Using VASP with SCAN, we obtained the densities of states near the Fermi level of 10 crystals that contain bismuth, listed in the table below. All crystals entered the calculations in structures previously relaxed with PBEsol. Mean atomic masses are taken from the formulas and do not depend on the calculations.

```
crystal    structure  mean atomic mass (u)  DOS within 0.2 eV of the Fermi level (states/eV per atom)
AlBiH6         Fm-3m                 30.25                                                      0.084
Sr2CuBiO6      Fm-3m                 54.38                                                      0.239
Ba2NbBiO6     P4/mmm                 67.25                                                      0.118
CuBiO2          P4mm                 76.13                                                      0.181
BaMgBiCl      P4/nmm                101.52                                                      0.250
ScBi       rock salt                126.97                                                      0.172
CaPb2BiAs       P3m1                147.68                                                      0.316
YBi        rock salt                148.94                                                      0.136
GaPt2Bi         Pmmn                167.22                                                      0.377
SmBi       rock salt                179.67                                                      2.182
```

At the top of the density of states near the Fermi level range stands SmBi with 2.182 states/eV per atom. At the bottom stands AlBiH6 with 0.084 states/eV per atom. As the mean atomic mass grows, the density of states near the Fermi level tends to grow with it, though not in every case. Compare YBi and Sr2CuBiO6: the mean atomic mass is 148.94 u for YBi and 54.38 u for Sr2CuBiO6, while the density of states near the Fermi level is 0.136 states/eV per atom and 0.239 states/eV per atom. Against the tendency, the density of states near the Fermi level of YBi is lower.